## Table of volume per atom and density for crystals that contain nickel

This table gives volume per atom and density for 10 crystals that contain nickel. Calculations done in UPET at the PET-OMat-S level. Mean atomic mass is not a calculated result. It follows from the formula.

```json
[
  {"crystal": "CoNi2", "structure": "CdI2 type", "volume per atom (Å³)": 10.777, "density (g/cm³)": 9.06, "mean atomic mass (u)": 58.8},
  {"crystal": "Fe2Co3Ni3", "structure": "P-4m2", "volume per atom (Å³)": 10.994, "density (g/cm³)": 8.77, "mean atomic mass (u)": 58.1},
  {"crystal": "Al3Ni9C", "structure": "P4/mmm", "volume per atom (Å³)": 11.041, "density (g/cm³)": 7.19, "mean atomic mass (u)": 47.8},
  {"crystal": "Mn2FeNi12Pd", "structure": "Pmmm", "volume per atom (Å³)": 11.391, "density (g/cm³)": 8.90, "mean atomic mass (u)": 61.0},
  {"crystal": "NbNi6Mo", "structure": "P2_1/m", "volume per atom (Å³)": 12.077, "density (g/cm³)": 9.30, "mean atomic mass (u)": 67.6},
  {"crystal": "Al3GaNi4", "structure": "P4/mmm", "volume per atom (Å³)": 12.083, "density (g/cm³)": 6.62, "mean atomic mass (u)": 48.2},
  {"crystal": "TiGaNi2", "structure": "Heusler", "volume per atom (Å³)": 12.719, "density (g/cm³)": 7.67, "mean atomic mass (u)": 58.7},
  {"crystal": "NbIn2Ni9", "structure": "P4/mmm", "volume per atom (Å³)": 12.762, "density (g/cm³)": 9.23, "mean atomic mass (u)": 70.9},
  {"crystal": "NiIrSi2", "structure": "Pmm2", "volume per atom (Å³)": 12.790, "density (g/cm³)": 9.97, "mean atomic mass (u)": 76.8},
  {"crystal": "Ni6Cu2PdSn3", "structure": "P-3m1", "volume per atom (Å³)": 13.600, "density (g/cm³)": 9.58, "mean atomic mass (u)": 78.5}
]
```

Largest value of volume per atom is for Ni6Cu2PdSn3 (13.600 Å³). Smallest is for CoNi2 (10.777 Å³). Trend: higher mean atomic mass, larger volume per atom. It holds for most rows, not all. Compare CoNi2 and Al3GaNi4. CoNi2 has the higher mean atomic mass, 58.8 u against 48.2 u. But its volume per atom is smaller, 10.777 Å³ against 12.083 Å³.